Point defects in crystals that contain germanium: calculated change in volume per atom and distance to the site's neighbours

The change in volume per atom and distance to the site's neighbours of 14 point defects in crystals that contain germanium have been calculated with PBE+D3(BJ), using CP2K 2026.2. The results are collected in the following table.

```
crystal      crystal structure                      defect  change in volume (%)  mean distance to neighbours (Å)
Si3GeC2                   P3m1  Bi-doped, cell of 24 atoms                   2.7                            2.346
Sr2Al2GaGe                Pmm2  Pb-doped, cell of 24 atoms                   2.0                            2.686
Si2Ge3C                   P3m1  Sb-doped, cell of 24 atoms                   3.4                            2.576
Ge3N4                    I-43d   C-doped, cell of 28 atoms                   1.0                            1.910
Si4Ge9Sn3                 P3m1                     8.33% B                  -2.1                            2.232
Si2Ge2C                    R3m                    8.33% Ga                   0.4                            1.995
Si5Ge2C3                 I-4m2                     16.7% N                   0.6                            1.946
Rb2Zn3GeAs4               C222                       25% S                   0.4                            2.530
GeSn               zinc blende                    6.25% Al                  -1.5                            2.504
SiGe                      P3m1  As-doped, cell of 36 atoms                   0.2                            2.437
Ge                     diamond  As-doped, cell of 32 atoms                   0.9                            2.525
ZnGeAs2                  I-42d                      25% Cu                  -1.5                            2.370
Si2GeC                      Cm                     12.5% N                   0.4                            2.066
Ge5Sn3                    P3m1  In-doped, cell of 32 atoms                  -0.2                            2.623
```

The values show no evident connection between the change in volume per atom and the distance to the site's neighbours. The smallest distance to the site's neighbours was calculated for C-doped Ge3N4 and the largest for Pb-doped Sr2Al2GaGe, with values of 1.910 Å and 2.686 Å respectively.